Calculated transverse speed of sound, band gap and Poisson's ratio for crystals of space group Imm2

The transverse speed of sound, band gap and Poisson's ratio given below were computed for 9 crystals of space group Imm2 at the PBEsol level, with VASP used for all runs.

```
crystal     transverse speed of sound (km/s)  band gap (eV)  Poisson's ratio
BaSrLi2P2                               3.07          1.047            0.199
Ga2InSbAs2                              2.39          0.000            0.267
AlB2As3                                 4.08          0.340            0.214
Al3Sb2As                                2.78          0.955            0.272
CdHg4Se5                                1.39          0.000            0.372
AlB2N3                                  7.91          2.880            0.210
AlB2P3                                  5.79          0.259            0.213
AlGa2SbAs2                              2.74          0.393            0.256
AlGa2AsN2                               3.66          0.000            0.268
```

Where a crystal has a higher transverse speed of sound than another, its Poisson's ratio is in most cases lower. An exception is found for AlB2As3 and BaSrLi2P2: AlB2As3 has the higher transverse speed of sound of the two (4.08 km/s against 3.07 km/s), yet its Poisson's ratio is higher (0.214 against 0.199). Averaged over the 3 crystals that contain boron, the Poisson's ratio comes to 0.212, while the other crystals give a mean of 0.272. In terms of Poisson's ratio, CdHg4Se5 comes out on top with 0.372, and BaSrLi2P2 at the bottom with 0.199.